Computed change in volume per atom and distance to the site's neighbours for point defects in crystals that contain silicon

Below are 10 point defects in crystals that contain silicon with their change in volume per atom and distance to the site's neighbours. We computed them with PET-OMat-S, using UPET.

```json
[
  {"crystal": "Si5Ge6Sn", "crystal structure": "P3m1", "defect": "Ga-doped, cell of 36 atoms", "change in volume (%)": 0.370, "mean distance to neighbours (Å)": 2.46},
  {"crystal": "TaW2Si6", "crystal structure": "C2/m", "defect": "Sc-doped, cell of 45 atoms", "change in volume (%)": 0.548, "mean distance to neighbours (Å)": 2.71},
  {"crystal": "Ti4Si7Ge", "crystal structure": "C2", "defect": "4.76% Al", "change in volume (%)": 0.561, "mean distance to neighbours (Å)": 2.72},
  {"crystal": "Si", "crystal structure": "diamond", "defect": "1.85% Sb", "change in volume (%)": 0.978, "mean distance to neighbours (Å)": 2.57},
  {"crystal": "Cr3Si", "crystal structure": "Pm-3n", "defect": "25% Ga", "change in volume (%)": 1.708, "mean distance to neighbours (Å)": 2.57},
  {"crystal": "SiGe7", "crystal structure": "C2/m", "defect": "3.57% Sb", "change in volume (%)": 1.845, "mean distance to neighbours (Å)": 2.67},
  {"crystal": "Ta3Si", "crystal structure": "Pm-3n", "defect": "12.5% Bi", "change in volume (%)": 2.084, "mean distance to neighbours (Å)": 2.98},
  {"crystal": "Si7Ge3", "crystal structure": "Imm2", "defect": "14.3% Ga", "change in volume (%)": 2.346, "mean distance to neighbours (Å)": 2.46},
  {"crystal": "Si4SnC5", "crystal structure": "R3m", "defect": "In-doped, cell of 40 atoms", "change in volume (%)": 2.569, "mean distance to neighbours (Å)": 2.15},
  {"crystal": "Pt2SiGe", "crystal structure": "Pm", "defect": "25% Sb", "change in volume (%)": 3.441, "mean distance to neighbours (Å)": 2.85}
]
```

The change in volume per atom and the distance to the site's neighbours show no clear relation in this table. In distance to the site's neighbours, In-doped Si4SnC5 sits at the bottom with 2.15 Å. Ta3Si with 12.5% Bi sits at the top with 2.98 Å.